The values of lattice parameter a and density of states near the Fermi level shown here for 14 crystals of space group P-62m that contain germanium come from r2SCAN calculations carried out in the unnamed code.

```
crystal,a (Å),DOS within 0.2 eV of the Fermi level (states/eV per atom)
Ni2Ge,6.44,0.31
ScAgGe,6.88,0.16
ScNiGe,6.36,0.56
Cu2Ge,7.03,0.29
Ge,8.10,0.45
TiNiGe,6.21,0.59
ScCuGe,6.50,0.15
Mo6Si2Ge,6.97,0.52
Pt2Ge,6.72,0.20
Fe6Ge2C,6.27,0.42
Ti3Ta3SiGe2,6.81,0.75
Ta6Si2Ge,7.09,0.82
Fe6Ge2B,6.29,0.44
ScRhGe,6.66,0.36
```

We see no consistent pattern between the lattice parameter a and the density of states near the Fermi level among these entries.